Computed values: maximum gap near the Fermi level and substitution energy of point defects in crystals that contain tellurium

Below you will find 10 point defects in crystals that contain tellurium. Their maximum gap near the Fermi level and substitution energy were calculated with PBEsol, and CP2K was the program used.

| crystal | crystal structure | defect | max. gap near the Fermi level (eV) | substitution energy (eV) |
|---|---|---|---|---|
| CdHg4Te5 | I-4m2 | Bi-doped, cell of 30 atoms | 0.214 | 1.348 |
| Cd4Te3Se | P-43m | Bi-doped, cell of 32 atoms | 0.226 | 2.036 |
| CdHg5Te6 | P1 | Ag-doped, cell of 24 atoms | 0.238 | 0.488 |
| BiSb3Te6 | – | As-doped, sheet, cell of 30 atoms | 0.273 | 0.696 |
| CdTe | I-4m2 | Au-doped, +0.75% biaxial strain in the (001) plane, cell of 32 atoms | 0.340 | 1.339 |
| VAg3Te4 | P-43m | Se-doped, cell of 32 atoms | 0.408 | -0.422 |
| Mg2HgTe2Se | I-4m2 | Cu-doped, cell of 30 atoms | 0.541 | 0.777 |
| GeSb2Te3Se | – | Br-doped, sheet, cell of 28 atoms | 0.670 | -0.434 |
| MgZn2Te3 | P3m1 | Se-doped, cell of 24 atoms | 1.075 | -0.319 |
| Cs2TeCl6 | Fm-3m | In-doped, cell of 36 atoms | 2.573 | -0.638 |

The highest substitution energy belongs to Bi-doped Cd4Te3Se, at 2.036 eV. At the other end sits In-doped Cs2TeCl6, whose substitution energy of -0.638 eV is the lowest in the table. One trend stands out: when the substitution energy is higher, the maximum gap near the Fermi level is in most cases smaller.

Looking closely, Au-doped CdTe and Ag-doped CdHg5Te6 do not fit the pattern. The substitution energy is 1.339 eV for Au-doped CdTe and 0.488 eV for Ag-doped CdHg5Te6, while the maximum gap near the Fermi level is 0.340 eV for Au-doped CdTe and 0.238 eV for Ag-doped CdHg5Te6, so the maximum gap near the Fermi level of Au-doped CdTe is larger. The 4 crystals that contain cadmium have a mean substitution energy of 1.303 eV. For the others, the mean is -0.057 eV. A note on the defects: they are neutral, and their energies are for atoms exchanged with the pure elements.